## Computed values of mean nearest-neighbour distance and minimum direct gap for crystals that contain cadmium

I used SIESTA 5.4.2 with PBE+SOC to calculate the mean nearest-neighbour distance and minimum direct gap for 7 crystals that contain cadmium. The table gives the values I obtained.

```
crystal            structure  mean nearest-neighbour distance (Å)  minimum direct gap (eV)
Cs2CdHgCl6             Fm-3m                                2.888                      0.8
CdTe                wurtzite                                2.854                      0.5
CaCdAsI                 Pmm2                                2.794                      1.4
Cs2CdHgF6              Fm-3m                                2.467                      2.0
CsCdF3      cubic perovskite                                2.444                      4.2
RbCdF3      cubic perovskite                                2.434                      4.3
MgZn2CdS4                 Pm                                2.411                      1.9
```

In general I found that a larger minimum direct gap goes together with a smaller mean nearest-neighbour distance, but not in every case. I noticed at least one case that does not fit. With 4.2 eV, the minimum direct gap of CsCdF3 is larger than the 1.9 eV of MgZn2CdS4, but the mean nearest-neighbour distance of CsCdF3 is larger, at 2.444 Å against 2.411 Å.